**Computed distance to the site's neighbours and change in volume per atom of point defects in crystals that contain gallium**

The table summarizes the distance to the site's neighbours and change in volume per atom computed for 10 point defects in crystals that contain gallium, using the PBEsol method as implemented in GPAW.

| crystal | crystal structure | defect | mean distance to neighbours (Å) | change in volume (%) |
|---|---|---|---|---|
| GaAgTe2 | I-42d | Sn-doped, cell of 32 atoms | 2.8732 | 2.2 |
| Ga8SbAs7 | R3m | Pb-doped, cell of 48 atoms | 2.7208 | 1.8 |
| MnGa | P4/mmm | 12.5% Mo, +1.5% biaxial strain in the (001) plane | 2.6947 | 2.8 |
| AlGa2As3 | P3m1 | 16.7% Bi | 2.6619 | 6.0 |
| AlGa2InAs4 | P3m1 | 12.5% Sn | 2.6478 | 1.9 |
| AlGaIn2Sb4 | I-42m | Zn-doped, cell of 32 atoms | 2.6166 | -0.4 |
| GaIn2As3 | I-4m2 | 25% Cd | 2.5971 | -0.9 |
| AlGaIn2As4 | R3m | Cd-doped, cell of 32 atoms | 2.5869 | 0.8 |
| Ga2InAs3 | R3 | Zn-doped, cell of 24 atoms | 2.4274 | -2.3 |
| Ga3Ir | P4_2/mnm | 12.5% Mn | 2.4181 | -0.8 |

The distances to the site's neighbours range from 2.4181 Å for Ga3Ir with 12.5% Mn to 2.8732 Å for Sn-doped GaAgTe2. Crystals with a larger change in volume per atom tend to show a larger distance to the site's neighbours as well. One counterexample is found in AlGa2As3 with 16.7% Bi, whose change in volume per atom is larger than that of Sn-doped GaAgTe2 (6.0 % against 2.2 %) while its distance to the site's neighbours is smaller (2.6619 Å against 2.8732 Å).